Runs in UPET 0.3.1 with PET-OMAD-S gave the lattice parameter a and lattice parameter b of the 7 crystals of space group P2_1 that contain ruthenium listed in the table.

\begin{tabular}{lrr}
\hline
crystal & a (Å) & b (Å) \\
\hline
Ru2SiGe & 4.7534 & 4.7542 \\
PtRuSiGe & 4.7727 & 4.7995 \\
GaRu2Bi & 5.0696 & 5.1011 \\
Al2CoRu & 4.6656 & 4.6810 \\
GaRu2P & 4.7284 & 4.7547 \\
PdRuSi2 & 4.7260 & 4.7020 \\
RuMoGe2 & 4.9171 & 4.8206 \\
\hline
\end{tabular}

A larger lattice parameter b tended to go with a larger lattice parameter a in this table. Against this tendency, the lattice parameter a of GaRu2P (4.7284 Å) was smaller than that of Ru2SiGe (4.7534 Å), even though GaRu2P had the larger lattice parameter b (4.7547 Å against 4.7542 Å). The lattice parameter a was largest for GaRu2Bi (5.0696 Å) and smallest for Al2CoRu (4.6656 Å).